## Band gaps for a set of crystals that contain carbon

We report the band gaps of 11 crystals that contain carbon, calculated at the HSE06@PBE level with GPAW. Crystal structures were relaxed beforehand with rev-vdW-DF2. Mean atomic masses follow directly from the chemical formulae and were not computed.

<table>
<tr><th>crystal</th><th>structure</th><th>mean atomic mass (u)</th><th>band gap (eV)</th></tr>
<tr><td>PbC2O4</td><td>P-1</td><td>42.17</td><td>4.11</td></tr>
<tr><td>SiC</td><td>wurtzite</td><td>20.05</td><td>3.20</td></tr>
<tr><td>Zn3CO</td><td>R32</td><td>44.83</td><td>2.53</td></tr>
<tr><td>SiC</td><td>P-6m2</td><td>20.05</td><td>2.40</td></tr>
<tr><td>Zn3CS</td><td>R32</td><td>48.04</td><td>2.32</td></tr>
<tr><td>SiC</td><td>zinc blende</td><td>20.05</td><td>2.26</td></tr>
<tr><td>SiC</td><td>R3m</td><td>20.05</td><td>2.18</td></tr>
<tr><td>GeC</td><td>P-6m2</td><td>42.32</td><td>2.11</td></tr>
<tr><td>GeSiC2</td><td>P-3m1</td><td>31.18</td><td>1.80</td></tr>
<tr><td>SiSnC2</td><td>P-3m1</td><td>42.70</td><td>1.41</td></tr>
<tr><td>B2SeC</td><td>R3m</td><td>28.15</td><td>1.32</td></tr>
</table>

The largest band gap in the table belongs to PbC2O4 (4.11 eV), the smallest to B2SeC (1.32 eV). We see no systematic dependence of mean atomic mass on band gap here.